Table of crystals that contain indium with their effective hole mass and minimum direct gap

For 10 crystals that contain indium, the table gives the effective hole mass and minimum direct gap that WC calculations in FLEUR yield. Before these calculations, the crystal structures were relaxed with r2SCAN.

```json
[
  {"crystal": "Sc5InN6 (C2/m)", "hole mass (mₑ)": 0.396, "minimum direct gap (eV)": 0.478},
  {"crystal": "ScInN2 (R3m)", "hole mass (mₑ)": 0.942, "minimum direct gap (eV)": 1.265},
  {"crystal": "AlIn2N3 (Immm)", "hole mass (mₑ)": 0.524, "minimum direct gap (eV)": 1.098},
  {"crystal": "YSc2InN4 (I-4m2)", "hole mass (mₑ)": 0.329, "minimum direct gap (eV)": 0.717},
  {"crystal": "InP (wurtzite)", "hole mass (mₑ)": 0.130, "minimum direct gap (eV)": 0.525},
  {"crystal": "TiInAu (half-Heusler)", "hole mass (mₑ)": 0.975, "minimum direct gap (eV)": 0.734},
  {"crystal": "HfInAu (half-Heusler)", "hole mass (mₑ)": 0.537, "minimum direct gap (eV)": 0.743},
  {"crystal": "LiInTe2 (P3m1)", "hole mass (mₑ)": 0.385, "minimum direct gap (eV)": 0.909},
  {"crystal": "InBN2 (P-4m2)", "hole mass (mₑ)": 0.289, "minimum direct gap (eV)": 0.771},
  {"crystal": "ScInS2 (R-3m)", "hole mass (mₑ)": 0.275, "minimum direct gap (eV)": 1.240}
]
```

- The minimum direct gap ranges from 0.478 eV for Sc5InN6 to 1.265 eV for ScInN2.
- We find no clear pattern between the minimum direct gap and the effective hole mass in these crystals.
- Compare TiInAu and HfInAu: the minimum direct gap is 0.734 eV and 0.743 eV, nearly equal, while the effective hole mass is 0.975 mₑ and 0.537 mₑ.